# Defect formation energy, maximum shift of a host atom and outward shift of the neighbours of point defects in crystals that contain aluminium

For each of 10 point defects in crystals that contain aluminium, the defect formation energy, maximum shift of a host atom and outward shift of the neighbours were calculated with PBEsol in VASP and entered in the table below.

```
crystal     crystal structure                                             defect  defect formation energy (eV)  max. shift of a host atom (Å)  mean outward shift of neighbours (Å)
Al7Cu                    C2/m  Cu-on-Al antisite (site 2 of 4), cell of 24 atoms                           0.2                           0.05                                -0.037
Al2CuPt                P4/mmm                Pt-on-Cu antisite, cell of 32 atoms                          -1.4                           0.05                                 0.024
Al2GaInN4                  Cm                Al-on-Ga antisite, cell of 32 atoms                          -1.8                           0.06                                -0.044
Al2NiRh                P4/mmm                Ni-on-Al antisite, cell of 32 atoms                           1.4                           0.09                                -0.011
TiAl2                    Cmcm                       Ti vacancy, cell of 35 atoms                           2.2                           0.15                                -0.020
AlIn3SbAs3                R3m                As-on-In antisite, cell of 32 atoms                           1.3                           0.19                                -0.034
AlCu                   P2_1/m        Al vacancy (10-fold site), cell of 31 atoms                           0.8                           0.26                                -0.064
InAlN2                     Cm         Al vacancy (site 2 of 3), cell of 35 atoms                           9.5                           0.32                                 0.254
AlGaInSb3                  Cm         Al vacancy (site 1 of 2), cell of 23 atoms                           2.1                           0.44                                -0.316
AlNiCu                   I4mm                       Cu vacancy, cell of 26 atoms                           0.8                           0.66                                -0.013
```

Of the crystals in the table, the Al vacancy in InAlN2 has the largest outward shift of the neighbours, at 0.254 Å, and the Al vacancy in AlGaInSb3 the smallest, at -0.316 Å. The outward shift of the neighbours and the defect formation energy show no evident connection here.